# Properties of crystals of space group P-3m1 that contain ruthenium: degree of spin polarisation near the Fermi level, mean nearest-neighbour distance and density of states near the Fermi level

For each of 8 crystals of space group P-3m1 that contain ruthenium, the table records the degree of spin polarisation near the Fermi level, mean nearest-neighbour distance and density of states near the Fermi level as calculated with PBE in VASP.

| crystal | degree of spin polarisation (%) | mean nearest-neighbour distance (Å) | DOS within 0.2 eV of the Fermi level (states/eV per atom) |
|---|---|---|---|
| MnCo2RuGe2 | 71 | 2.473 | 0.4 |
| CoRu4 | 11 | 2.596 | 0.9 |
| Cu2Ru3 | 5 | 2.438 | 1.4 |
| Co2Ru3 | 32 | 2.410 | 1.4 |
| Co3Ni2Ru | 45 | 2.498 | 1.3 |
| NiCu3Ru2 | 2 | 2.570 | 1.1 |
| Co2NiRu3 | 6 | 2.441 | 1.4 |
| MnCo2RuPb2 | 19 | 2.674 | 0.6 |

As a rule, though not without exceptions, the crystals whose density of states near the Fermi level is higher have the smaller mean nearest-neighbour distance. One exception is CoRu4: its density of states near the Fermi level of 0.9 states/eV per atom is higher than the 0.4 states/eV per atom of MnCo2RuGe2, but its mean nearest-neighbour distance, 2.596 Å, is larger than that of MnCo2RuGe2, 2.473 Å.